### Worked example with films that contain tellurium and their mean nearest-neighbour distance, minimum direct gap, ionisation energy and electron affinity

Each row of the table below is one of 14 films that contain tellurium. The columns give the mean nearest-neighbour distance, minimum direct gap, ionisation energy and electron affinity, which we calculated with LDA in SIESTA.

```
crystal          crystal structure                     film  mean nearest-neighbour distance (Å)  minimum direct gap (eV)  ionisation energy (eV)  electron affinity (eV)
ZnTe(110)              zinc blende                    8.7 Å                                 2.59                    2.079                    5.35                   3.272
SrTe(110)                        –   9 Å, Sr at the surface                                 3.18                    2.048                    4.23                   2.251
BaSrTe2(110)                     –   9 Å, Ba at the surface                                 3.26                    1.997                    3.89                   2.003
MgCdTeS(11-20)                 R3m                    8.6 Å                                 2.51                    1.917                    5.86                   3.942
ZnHgTeSe(11-20)               P3m1                    6.4 Å                                 2.52                    1.790                    5.49                   3.701
CaPbTe2(11-20)                   –   9 Å, Te at the surface                                 3.04                    1.690                    4.82                   3.393
CdTe(110)                        –   9 Å, Te at the surface                                 2.75                    1.569                    5.42                   3.850
ZnHg2Te2Se(100)               Imm2                    6.6 Å                                 2.62                    1.016                    5.26                   4.249
GeSnTeSe(11-20)                R3m                    8.3 Å                                 2.70                    0.763                    4.84                   4.186
GeTe(11-20)                    R3m                   12.7 Å                                 2.80                    0.686                    4.88                   4.237
InCuTe2(110)                 I-42d                    6.5 Å                                 2.58                    0.639                    5.00                   4.721
SnPbTeSe(100)               P4/nmm                    8.8 Å                                 2.91                    0.638                    4.55                   4.075
Ge2TeS(11-20)                  R3m                   10.0 Å                                 2.53                    0.608                    4.87                   4.279
Ge2SnTe3(11-20)                  –  13 Å, Sn at the surface                                 2.87                    0.218                    4.38                   4.189
```

Looking down the minimum direct gap column, we found the largest value for ZnTe(110) (2.079 eV) and the smallest for Ge2SnTe3(11-20) (0.218 eV). Next we compared the electron affinity with the minimum direct gap. Crystals with a larger electron affinity mostly had a smaller minimum direct gap, though not in every case.

The trend did not hold for every pair. ZnHg2Te2Se(100) had the larger electron affinity (4.249 eV against 4.075 eV), yet its minimum direct gap (1.016 eV) was larger than that of SnPbTeSe(100) (0.638 eV). Likewise, InCuTe2(110) had a larger electron affinity than Ge2SnTe3(11-20) (4.721 eV versus 4.189 eV). Its minimum direct gap, however, was larger: we obtained 0.639 eV for InCuTe2(110) and 0.218 eV for Ge2SnTe3(11-20). It was also useful to average by group. For the 4 crystals that contain germanium, the mean minimum direct gap came to 0.569 eV, compared with 1.538 eV for the remaining crystals.